Listed below are 14 crystals that contain carbon with their formation energy and maximum zone-centre phonon frequency without LO shift. All values were computed with PBEsol using VASP.

\begin{tabular}{lrrr}
\hline
crystal & structure & formation energy (eV/atom) & max. phonon at Γ, no LO shift (cm⁻¹) \\
\hline
KSeCN & Pbcm & -0.29 & 2048.8 \\
CaC6 & Pm-3m & 1.91 & 1334.0 \\
TiCO4 & F-43m & -2.06 & 1157.5 \\
Si3GeC4 & P3m1 & -0.10 & 884.6 \\
Ti2WMoC4 & C2/m & -0.53 & 726.1 \\
TiC & P6\_3mc & -0.49 & 707.3 \\
BeAl2C2 & P-3m1 & 0.22 & 705.4 \\
Hf3C2N & C2/m & -1.41 & 697.4 \\
TiMo3CN3 & P3m1 & -0.83 & 696.5 \\
MoC & P6\_3/mmc & -0.12 & 688.1 \\
Ti2TaC2N & P-3m1 & -1.21 & 670.9 \\
HfTa3C4 & P4/mmm & -0.77 & 645.0 \\
MgSnSeC & R3m & 0.40 & 641.4 \\
Ti3VC4 & Pm-3m & -0.82 & 622.4 \\
\hline
\end{tabular}

The data give no clear trend of maximum zone-centre phonon frequency without LO shift with formation energy.

Not all of these crystals need be attainable in practice. Calculations of this type cannot decide that, and some exist only on paper.